Computed mean nearest-neighbour distance and density in crystals that contain carbon

The table lists the mean nearest-neighbour distance and density of 13 crystals that contain carbon, calculated with PET-OMAD-S in UPET 0.3.1. The mean atomic mass follows from the formula alone and does not come from the calculations.

```json
[
  {"crystal": "TiSi5C6 (R3)", "mean atomic mass (u)": 21.70, "mean nearest-neighbour distance (Å)": 1.8962, "density (g/cm³)": 3.34},
  {"crystal": "Si6SnC (P-42m)", "mean atomic mass (u)": 37.40, "mean nearest-neighbour distance (Å)": 2.1506, "density (g/cm³)": 3.35},
  {"crystal": "ZrTiC2 (Pmmn)", "mean atomic mass (u)": 40.78, "mean nearest-neighbour distance (Å)": 2.1982, "density (g/cm³)": 5.97},
  {"crystal": "VMoC2 (P4/mmm)", "mean atomic mass (u)": 42.73, "mean nearest-neighbour distance (Å)": 2.1166, "density (g/cm³)": 7.45},
  {"crystal": "Nb5C2N3 (R-3m)", "mean atomic mass (u)": 53.06, "mean nearest-neighbour distance (Å)": 2.1856, "density (g/cm³)": 8.18},
  {"crystal": "ZrTi2Ta2VC6 (P3m1)", "mean atomic mass (u)": 55.99, "mean nearest-neighbour distance (Å)": 2.1717, "density (g/cm³)": 8.86},
  {"crystal": "Nb2CS (P6_3/mmc)", "mean atomic mass (u)": 57.47, "mean nearest-neighbour distance (Å)": 2.2917, "density (g/cm³)": 7.13},
  {"crystal": "VMo3C2 (Pc)", "mean atomic mass (u)": 60.47, "mean nearest-neighbour distance (Å)": 2.0508, "density (g/cm³)": 8.50},
  {"crystal": "Zr3Hf2C2N3 (Immm)", "mean atomic mass (u)": 69.67, "mean nearest-neighbour distance (Å)": 2.2648, "density (g/cm³)": 9.65},
  {"crystal": "Y6GaPbBC (P4mm)", "mean atomic mass (u)": 83.32, "mean nearest-neighbour distance (Å)": 2.6246, "density (g/cm³)": 5.91},
  {"crystal": "Hf4C3N (Pm-3m)", "mean atomic mass (u)": 95.50, "mean nearest-neighbour distance (Å)": 2.2902, "density (g/cm³)": 13.20},
  {"crystal": "Hf3CN2 (P6_322)", "mean atomic mass (u)": 95.92, "mean nearest-neighbour distance (Å)": 2.2701, "density (g/cm³)": 13.64},
  {"crystal": "HfTaWC3 (Imm2)", "mean atomic mass (u)": 96.55, "mean nearest-neighbour distance (Å)": 2.2115, "density (g/cm³)": 14.51}
]
```

The density generally follows the mean atomic mass. A higher mean atomic mass usually comes with a higher density, though not in every case. Y6GaPbBC and Nb5C2N3 go against this tendency. The mean atomic mass of Y6GaPbBC is higher (83.32 u against 53.06 u), while its density is lower: 5.91 g/cm³ against 8.18 g/cm³. Y6GaPbBC is less dense than Nb5C2N3 even though its atoms are heavier. The reason is the volume per atom, which is 23.4 Å³ for Y6GaPbBC and 10.8 Å³ for Nb5C2N3. Since density is mean atomic mass divided by this volume, the larger volume outweighs the heavier atoms. The 4 crystals that contain hafnium have a mean density of 12.75 g/cm³, compared with 6.52 g/cm³ for the others.